Calculated values of maximum atomic spin moment and maximum atomic orbital moment follow for 12 point defects in crystals that contain tantalum. Method: PBEsol+SOC. Program: VASP. Geometry relaxation was done with a different method, r2SCAN, before these calculations.

```
crystal      crystal structure                                      defect  max. spin moment of an atom (μB)  max. orbital moment of an atom (μB)
TaInO4                    P2/c                  Ge-doped, cell of 24 atoms                              0.26                                0.001
Ba3MgTaNbO9               P3m1  Ba vacancy (site 1 of 3), cell of 29 atoms                              0.32                                0.004
YTaO4                     C2/c                  Ba-doped, cell of 24 atoms                              0.34                                0.005
LaTaO4                  Cmc2_1                  Ba-doped, cell of 24 atoms                              0.35                                0.006
Li3TaO4                  I-43m                  Zn-doped, cell of 32 atoms                              0.37                                0.052
Ta3NbO10                    Cm                                       10% N                              0.47                                0.003
TaGa2SbO8                 Cmmm                Ga vacancy, cell of 23 atoms                              0.61                                0.009
MgTa2O6               P4_2/mnm                  Cu-doped, cell of 36 atoms                              0.61                                0.082
Ba2LaTaO6                  R-3                  Mo-doped, cell of 40 atoms                              0.68                                0.054
Ta2O5                     Cmmm                   C-doped, cell of 28 atoms                              0.69                                0.005
LiTaO3                     R3c                  Co-doped, cell of 40 atoms                              1.12                                0.109
TaAl3                   I4/mmm                  Fe-doped, cell of 36 atoms                              2.61                                0.138
```

Fe-doped TaAl3 has the largest maximum atomic orbital moment in the table, at 0.138 μB. Ge-doped TaInO4 has the smallest, at 0.001 μB. Crystals with a larger maximum atomic spin moment mostly have a larger maximum atomic orbital moment as well. Compare C-doped Ta2O5 and Zn-doped Li3TaO4. Maximum atomic spin moment: 0.69 μB and 0.37 μB. Maximum atomic orbital moment: 0.005 μB and 0.052 μB. So C-doped Ta2O5 has the larger maximum atomic spin moment but the smaller maximum atomic orbital moment.